The table below lists the electron affinity, ionisation energy and band gap of 15 films with (100) faces. All values were calculated with PBE+D3(BJ) in SIESTA. Before these calculations, the structures were relaxed with a different method, PBEsol.

\begin{tabular}{lrrrrr}
\hline
crystal & crystal structure & film & electron affinity (eV) & ionisation energy (eV) & band gap (eV) \\
\hline
RbGeCl3(100) & P2\_1/m & 21.9 Å & 1.912 & 5.6 & 3.736 \\
SiGeN2O(100) & P2\_1 & 9.6 Å & 3.845 & 6.7 & 2.867 \\
AlIn2P3(100) & Imm2 & 8.1 Å & 3.834 & 5.3 & 1.426 \\
GeO2(100) & rutile & 8.9 Å & 6.155 & 8.2 & 2.081 \\
Cs3I2Br(100) & Cmmm & 12.6 Å & 0.862 & 4.6 & 3.700 \\
BaLa2Cl8(100) & C2/m & 12.6 Å & 3.338 & 7.2 & 3.903 \\
Ba2CaB2O6(100) & C2/m & 4.2 Å & 0.665 & 3.2 & 2.528 \\
AlIn2Sb3(100) & I-4m2 & 4.5 Å & 3.535 & 4.7 & 1.170 \\
MgCd4Se5(100) & I-4m2 & 4.3 Å & 3.413 & 5.7 & 2.308 \\
Mg3TeSeS(100) & Imm2 & 6.4 Å & 3.085 & 5.3 & 2.236 \\
Al5As2P3(100) & Imm2 & 3.9 Å & 3.582 & 5.7 & 2.165 \\
GeSnO4(100) & Cmmm & 6.5 Å & 6.873 & 8.0 & 1.122 \\
Sr2Li2TeC(100) & Pmn2\_1 & 8.2 Å & 1.186 & 1.6 & 0.448 \\
Al2GaAs3(100) & I-4m2 & 4.0 Å & 3.514 & 5.4 & 1.841 \\
MgZn3S4(100) & Pmn2\_1 & 9.6 Å & 2.870 & 6.0 & 3.144 \\
\hline
\end{tabular}

Looking down the table, one sees that the ionisation energy mostly follows the electron affinity: crystals with a larger electron affinity usually have a higher ionisation energy. A comparison of AlIn2P3(100) with MgZn3S4(100) runs against this tendency: AlIn2P3(100) has a larger electron affinity (3.834 eV against 2.870 eV), and yet its ionisation energy, 5.3 eV, is lower than the 6.0 eV of MgZn3S4(100). The tendency is broken again by AlIn2Sb3(100) and RbGeCl3(100). For AlIn2Sb3(100) we find a larger electron affinity than for RbGeCl3(100), namely 3.535 eV against 1.912 eV, and yet an ionisation energy of 4.7 eV, which is lower than the 5.6 eV found for RbGeCl3(100). If the table is split into the 4 crystals that contain germanium and the others, the mean electron affinity is 4.696 eV for the first group and 2.717 eV for the second. The largest electron affinity in the table belongs to GeSnO4(100), with 6.873 eV, and the smallest electron affinity to Ba2CaB2O6(100), with 0.665 eV.